The table lists the Debye temperature, volume per atom, shear modulus and electronic permittivity of 21 crystals that contain chlorine, calculated with PBEsol in the unnamed code.

```
crystal,elastic Debye temperature (K),volume per atom (Å³),shear modulus (GPa),electronic relative permittivity
Li6BrClO2 (P4/mmm),558.9,11.762,39.9,3.464
Na3ClF2 (C2/m),323.6,15.649,14.9,2.178
Th2BrN2Cl (P2_1/m),279.3,19.638,44.4,6.390
Li4AgBr2Cl3 (Immm),270.0,18.692,16.6,3.673
La2BrCl5 (Pm),232.3,26.530,18.3,4.051
Ca5Br8Cl2 (P4/n),231.4,26.514,16.4,3.842
NaLiAg2Cl4 (Pmm2),215.3,19.863,12.3,3.885
NaAgCl2 (Pmmm),203.9,21.019,11.2,3.756
La2Br5Cl (Pm),195.2,29.494,16.6,4.533
Ba4Cl5F3 (Pm),187.1,24.699,11.6,3.088
Ba2Cl3F (Pmc2_1),179.0,25.275,10.7,3.265
Pb2ClF3 (R3m),174.6,20.572,13.9,3.676
Rb2SnCl6 (Fm-3m),157.8,28.648,6.9,2.963
Pb5Br8Cl2 (P4/n),154.0,29.359,13.4,6.266
ScBr2Cl (Pm),150.6,31.121,6.6,3.664
CsRbSnCl6 (F-43m),146.4,29.806,6.4,2.968
Cs4Br3Cl (Im-3m),145.6,37.139,9.7,3.134
Cs2PtI2Cl2 (Cmmm),107.4,39.721,5.8,3.429
CsAg2BrCl2 (P2_1/m),106.8,29.776,4.6,3.528
Cs2PtI3Cl (Amm2),99.5,44.578,5.3,3.339
CsAg2ICl2 (P2_1/m),96.2,31.673,4.0,3.690
```

Crystals with a higher Debye temperature tend to have a higher shear modulus. The tendency does not hold for NaAgCl2 relative to Pb2ClF3: with 203.9 K against 174.6 K, NaAgCl2 has the higher Debye temperature, but its shear modulus of 11.2 GPa is lower than that of Pb2ClF3, 13.9 GPa.